The table below lists density of states near the Fermi level, surface energy and work function for 14 films with (10-10) faces, all calculated with PBE in the unnamed code.

| crystal | crystal structure | film | DOS within 0.2 eV of the Fermi level (states/eV per atom) | surface energy (J/m²) | work function (eV) |
|---|---|---|---|---|---|
| Ta2NbO6(10-10) | P-3m1 | 12.6 Å | 0.29 | 0.22 | 4.2 |
| PdTe2(10-10) | CdI2 type | 7.1 Å | 0.26 | 0.26 | 4.8 |
| InSn(10-10) | NiAs type | 8.0 Å | 0.66 | 0.31 | 4.1 |
| LaInPt(10-10) | P-62m | 20.2 Å | 0.76 | 1.03 | 2.9 |
| TiS(10-10) | NiAs type | 8.5 Å | 1.21 | 1.08 | 3.9 |
| NiPd5(10-10) | P-3m1 | 7.2 Å | 1.85 | 1.55 | 5.0 |
| AlNi(10-10) | R-3m | 5.5 Å | 0.76 | 1.63 | 4.4 |
| HfAl2(10-10) | P6_3/mmc | 13.6 Å | 0.47 | 1.68 | 3.9 |
| WC(10-10) | wurtzite | 10.8 Å | 0.36 | 1.69 | 4.3 |
| TiTaN2(10-10) | P-3m1 | 10.2 Å | 0.49 | 1.83 | 4.1 |
| HfNbAlC(10-10) | P-3m1 | 13.9 Å | 0.53 | 2.59 | 3.9 |
| NbReSi(10-10) | P-62m | 6.0 Å | 1.02 | 2.70 | 4.4 |
| Nb2AlC(10-10) | P6_3/mmc | 8.1 Å | 0.67 | 2.77 | 4.1 |
| TiTaAlC(10-10) | P-3m1 | 13.3 Å | 0.55 | 2.81 | 3.9 |

Of all entries, NiPd5(10-10) shows the highest density of states near the Fermi level, 1.85 states/eV per atom, and PdTe2(10-10) the lowest, 0.26 states/eV per atom. No clear trend links density of states near the Fermi level to surface energy in this set. The density of states near the Fermi level of InSn(10-10) (0.66 states/eV per atom) is close to that of Nb2AlC(10-10) (0.67 states/eV per atom). Their surface energy, however, is 0.31 J/m² and 2.77 J/m² respectively.